The table below lists the effective hole mass, effective electron mass and minimum direct gap of 7 crystals that contain aluminium, as calculated with LDA in ABINIT 10.8.3. The crystal structures used here had previously been relaxed with PBEsol.

<table>
<tr><th>crystal</th><th>hole mass (mₑ)</th><th>electron mass (mₑ)</th><th>minimum direct gap (eV)</th></tr>
<tr><td>Al4SbAs3 (P3m1)</td><td>0.25</td><td>0.13</td><td>0.5</td></tr>
<tr><td>GaAlSb2 (I-42d)</td><td>0.09</td><td>0.04</td><td>0.6</td></tr>
<tr><td>GaAlAs2 (I-42d)</td><td>0.14</td><td>0.06</td><td>1.0</td></tr>
<tr><td>YAl2InN4 (P3m1)</td><td>0.49</td><td>0.22</td><td>1.4</td></tr>
<tr><td>ScAl2InN4 (P3m1)</td><td>0.59</td><td>0.29</td><td>1.6</td></tr>
<tr><td>Al3AsP2 (P3m1)</td><td>0.30</td><td>0.32</td><td>2.3</td></tr>
<tr><td>GaAlN2 (I-42d)</td><td>0.55</td><td>0.25</td><td>2.9</td></tr>
</table>

The largest effective electron mass in the table belongs to Al3AsP2 (0.32 mₑ), the smallest to GaAlSb2 (0.04 mₑ). In most cases, the crystals whose effective electron mass is larger are also those whose minimum direct gap is larger.

Consider, as a counterexample, Al4SbAs3 and GaAlSb2. The effective electron mass is 0.13 mₑ for Al4SbAs3 and 0.04 mₑ for GaAlSb2, whereas the minimum direct gap is 0.5 eV and 0.6 eV, so the minimum direct gap of Al4SbAs3 is smaller despite its larger effective electron mass. The 3 crystals that contain gallium have a mean effective electron mass of 0.12 mₑ, the others one of 0.24 mₑ.